Band gaps in a set of crystals of space group Cmc2_1 that contain selenium

Here we look at 6 crystals of space group Cmc2_1 that contain selenium. Their band gaps were calculated with PBE, using VASP 6.6.1, and are given in the table. Unlike the other columns, the mean atomic mass is taken from the formula and not from the calculations.

| crystal | mean atomic mass (u) | band gap (eV) |
|---|---|---|
| ZnCd2SeS2 | 72.2 | 1.11 |
| Be3TeSe2 | 52.1 | 2.86 |
| Cd3Te2Se | 111.9 | 0.26 |
| Be2CdSe3 | 61.2 | 2.35 |
| Cd3SeS2 | 80.1 | 0.91 |
| Zn3Se2S | 64.4 | 1.47 |

The order of the crystals by band gap is exactly the reverse of their order by mean atomic mass. Of all the crystals in the table, Be3TeSe2 has the largest band gap (2.86 eV) and Cd3Te2Se the smallest (0.26 eV).